Calculated values of change in volume per atom and distance to the site's neighbours for 18 bromine-doped crystals that contain sulfur are given below. All runs used PET-OMat-S+D3(BJ) in UPET 0.3.1.

```
crystal     crystal structure                                                                defect  change in volume (%)  mean distance to neighbours (Å)
W2Mo2Se3S5               P3m1                                            Br-doped, cell of 36 atoms                   0.0                             2.59
WMoSe2S2                 P3m1                                            Br-doped, cell of 36 atoms                   0.7                             2.61
W4Se7S                   P3m1                                            Br-doped, cell of 36 atoms                   0.1                             2.61
MoSeS                   P-6m2                                            Br-doped, cell of 24 atoms                   1.6                             2.61
Ga4SeS3                  P3m1                                            Br-doped, cell of 32 atoms                   1.7                             2.62
Al2SeS                   P3m1                                            Br-doped, cell of 48 atoms                   0.6                             2.62
Ga4Se3S                    Pm                                            Br-doped, cell of 32 atoms                   0.8                             2.64
Zn3CdS4                  P3m1                                            Br-doped, cell of 32 atoms                   0.8                             2.72
Zn3Cd2SeS4                R3m                                            Br-doped, cell of 30 atoms                   2.7                             2.72
Hf3Se5S                  P3m1                                            Br-doped, cell of 36 atoms                  -0.3                             2.77
ZnAg2SnS4               I-42m                                            Br-doped, cell of 32 atoms                   2.0                             2.79
ZrHfSe2S2                P3m1  Br-doped, +2.4% biaxial strain in the (0001) plane, cell of 24 atoms                   0.4                             2.80
ZrS2                CdI2 type                                            Br-doped, cell of 27 atoms                   0.5                             2.81
In2SeS                    R3m                                            Br-doped, cell of 32 atoms                   1.8                             2.81
Sn3SeS5                  P3m1                                            Br-doped, cell of 36 atoms                  -0.6                             2.87
ZrSnSe2S2                P3m1                                            Br-doped, cell of 24 atoms                   1.9                             2.88
Sn3Se2S4                P-3m1                                            Br-doped, cell of 36 atoms                  -0.2                             2.89
Sn2Se3S                  P2/m                                            Br-doped, cell of 24 atoms                   0.4                             2.92
```

The largest distance to the site's neighbours in the table was found for Br-doped Sn2Se3S, at 2.92 Å. The smallest distance to the site's neighbours was that of Br-doped W2Mo2Se3S5, at 2.59 Å. No clear relation between the change in volume per atom and the distance to the site's neighbours was seen in this table.